For 13 films with (11-20) faces that contain antimony, the band gap, surface energy, mean nearest-neighbour distance and ionisation energy were calculated with PBE using VASP, and the results are given below.

\begin{tabular}{lrrrrrr}
\hline
crystal & crystal structure & film & band gap (eV) & surface energy (J/m²) & mean nearest-neighbour distance (Å) & ionisation energy (eV) \\
\hline
KSbO3(11-20) & R-3 & 5.5 Å & 2.4 & 0.55 & 2.08 & 6.09 \\
Al4SbAsP2(11-20) & R3m & 4.1 Å & 1.9 & 0.52 & 2.38 & 5.64 \\
Al3Ga2SbAs4(11-20) & R3m & 4.1 Å & 1.7 & 0.46 & 2.45 & 5.36 \\
Ga2SbAs(11-20) & R3m & 8.5 Å & 0.8 & 0.44 & 2.53 & 4.73 \\
Ga5Sb3As2(11-20) & R3m & 8.5 Å & 0.7 & 0.43 & 2.58 & 4.68 \\
Al3GaSb4(11-20) & R3m & 4.4 Å & 1.4 & 0.42 & 2.64 & 5.05 \\
BiSb(11-20) & R3m & 11.2 Å & 0.1 & 0.38 & 2.93 & 4.41 \\
CdSnSbP(11-20) & R3m & 4.4 Å & 0.9 & 0.36 & 2.56 & 5.08 \\
InAlSb2(11-20) & R3m & 4.5 Å & 1.2 & 0.35 & 2.70 & 4.98 \\
GaBSb2(11-20) & R3m & 4.0 Å & 0.9 & 0.35 & 2.33 & 5.00 \\
Ga2InSb2As(11-20) & P3m1 & 8.8 Å & 0.7 & 0.33 & 2.62 & 4.69 \\
K2Pb2SbP(11-20) & P3m1 & 8.9 Å & 0.4 & 0.32 & 2.98 & 3.56 \\
In2SbP(11-20) & R3m & 4.4 Å & 1.5 & 0.30 & 2.60 & 5.08 \\
\hline
\end{tabular}

A higher ionisation energy is, as a rule, accompanied by a larger band gap. The tendency does not hold for CdSnSbP(11-20) and Al3GaSb4(11-20). Although the ionisation energy of CdSnSbP(11-20), 5.08 eV, is higher than that of Al3GaSb4(11-20), 5.05 eV, its band gap of 0.9 eV is smaller than the 1.4 eV of Al3GaSb4(11-20). The mean band gap is 1.5 eV for the 4 crystals that contain aluminium and 0.9 eV for the others.